For 9 crystals with the hcp structure, the lattice parameter c and volume per atom given below were obtained from EAM calculations performed in LAMMPS 22 Jul 2025.

```
crystal	c (Å)	volume per atom (Å³)
Ti	4.6808	17.67
Au	4.7556	17.03
Ru	4.2877	13.58
Pb	5.7733	30.43
Pd	4.5641	14.82
Al	4.9445	17.02
Mg	5.2105	23.09
Zr	5.1677	23.40
Re	4.4560	14.71
```

Crystals with a larger volume per atom tend to have a larger lattice parameter c. Ti and Al depart from this tendency. Ti has the larger volume per atom (17.67 Å³ against 17.02 Å³), yet its lattice parameter c (4.6808 Å) is smaller than that of Al (4.9445 Å). The volume per atom of Pb, 30.43 Å³, is the largest volume per atom in the set. At the other end lies Ru, with 13.58 Å³.